# Table of distance to the site's neighbours and change in volume per atom for indium-doped crystals

This page collects the distance to the site's neighbours and change in volume per atom of 9 indium-doped crystals, as calculated with PBEsol in VASP 6.6.1.

| crystal | crystal structure | defect | mean distance to neighbours (Å) | change in volume (%) |
|---|---|---|---|---|
| Al4B3As6N | Cm | In-doped, cell of 42 atoms | 2.579 | 3.57 |
| Cd6Te2SeS3 | P3m1 | In-doped, cell of 36 atoms | 2.657 | 0.84 |
| Ga2CuAsS2 | I-4m2 | In-doped, cell of 30 atoms | 2.534 | 1.64 |
| TiFe2Sn | Heusler | In-doped, cell of 32 atoms | 2.596 | 0.09 |
| ZnHgSeS | Pmm2 | In-doped, cell of 32 atoms | 2.564 | 1.13 |
| SiSn5 | P-3m1 | In-doped, cell of 36 atoms | 2.712 | -0.15 |
| LiZnSb | P6_3mc | In-doped, cell of 24 atoms | 2.954 | 3.40 |
| NaPd3 | I4/mmm | In-doped, cell of 32 atoms | 2.827 | 1.34 |
| Si2Ge | P3m1 | In-doped, cell of 24 atoms | 2.524 | 1.92 |

There is no clear trend linking the distance to the site's neighbours to the change in volume per atom in this set. The distance to the site's neighbours of In-doped Al4B3As6N and of In-doped TiFe2Sn is nearly identical, at 2.579 Å and 2.596 Å, yet the change in volume per atom is 3.57 % for In-doped Al4B3As6N and 0.09 % for In-doped TiFe2Sn. In this set, In-doped Si2Ge has the smallest distance to the site's neighbours, at 2.524 Å, and In-doped LiZnSb the largest distance to the site's neighbours, at 2.954 Å.